Table of longitudinal speed of sound and lattice parameter a for crystals of space group Cm that contain iridium

Each row of the table is one of 7 crystals of space group Cm that contain iridium. The columns hold longitudinal speed of sound and lattice parameter a. These were obtained from calculations with MACE-MPA-0 in MACE 0.3.16.

| crystal | longitudinal speed of sound (km/s) | a (Å) |
|---|---|---|
| Al5Ni2Cu2Ir | 5.696 | 11.98 |
| Co2Pt5IrSi8 | 5.298 | 12.00 |
| Al5Ni2CuPtIr | 5.282 | 12.09 |
| Al5CoIr | 5.254 | 8.70 |
| Al5Ni2Pt2Ir | 5.058 | 12.27 |
| Ir8Si7Ge | 4.937 | 12.47 |
| PtIr7SiGe7 | 4.417 | 12.49 |

In this table, a larger lattice parameter a tends to go with a lower longitudinal speed of sound. The tendency has exceptions. Co2Pt5IrSi8 and Al5CoIr are an example of an exception. Although the lattice parameter a of Co2Pt5IrSi8 is larger, at 12.00 Å against 8.70 Å, its longitudinal speed of sound is higher, at 5.298 km/s against 5.254 km/s.